Below are the gap between filled and empty levels and maximum atomic spin moment of 9 point defects in crystals that contain aluminium. We calculated them with HSE06@PBE, using GPAW. The calculations used structures already relaxed with a different method, PBEsol.

```
crystal	crystal structure	defect	gap between filled and empty levels (eV)	max. spin moment of an atom (μB)
AlGaO3	Cc	P-doped, cell of 40 atoms	2.43	0.30
Al2O3	C2/m	16.7% N	2.36	0.28
KAlSiO4	P6_3	Al interstitial, cell of 43 atoms	2.28	0.26
MgAlInO4	R3m	Au-doped, cell of 28 atoms	1.63	0.47
Al3InO6	Cm	5.56% N	1.61	0.22
GaAl3N4	Pmn2_1	Al vacancy (site 2 of 3), cell of 31 atoms	1.40	0.17
GaAlN2	P-4m2	Ga vacancy, cell of 31 atoms	1.04	0.22
Al2SeS	–	7.14% Cd, sheet	0.98	0.10
AlN	–	N vacancy, sheet, cell of 31 atoms	0.70	0.04
```

Crystals with a larger maximum atomic spin moment tend to have a larger gap between filled and empty levels as well. The rule is not strict. Au-doped MgAlInO4 is an exception. Its maximum atomic spin moment is larger than that of Al2O3 with 16.7% N (0.47 μB against 0.28 μB). Yet its gap between filled and empty levels is smaller: 1.63 eV against 2.36 eV.